### Computed effective electron mass, effective hole mass and mean nearest-neighbour distance for crystals of four elements

Calculations with PBE in GPAW 26.7.0 have now been completed for 6 crystals of four elements, and the table presents the resulting effective electron mass, effective hole mass and mean nearest-neighbour distance.

| crystal | electron mass (mₑ) | hole mass (mₑ) | mean nearest-neighbour distance (Å) |
|---|---|---|---|
| Mg2ZnTe2S (P3m1) | 0.2 | 0.37 | 2.60 |
| Zn2Ge2AsP3 (C2) | 0.1 | 0.15 | 2.38 |
| CdPbTeSe (Pmm2) | 0.3 | 0.56 | 2.82 |
| TaNb2VO10 (Pm) | 1.7 | 2.60 | 1.82 |
| GaCuSeS (I2_12_12_1) | 0.1 | 0.18 | 2.36 |
| K2Au2I3Br3 (Fmm2) | 0.2 | 0.18 | 2.77 |

No clear relation between mean nearest-neighbour distance and effective electron mass is apparent in this table. The values of mean nearest-neighbour distance are bounded by those of CdPbTeSe and TaNb2VO10, at 2.82 Å and 1.82 Å respectively.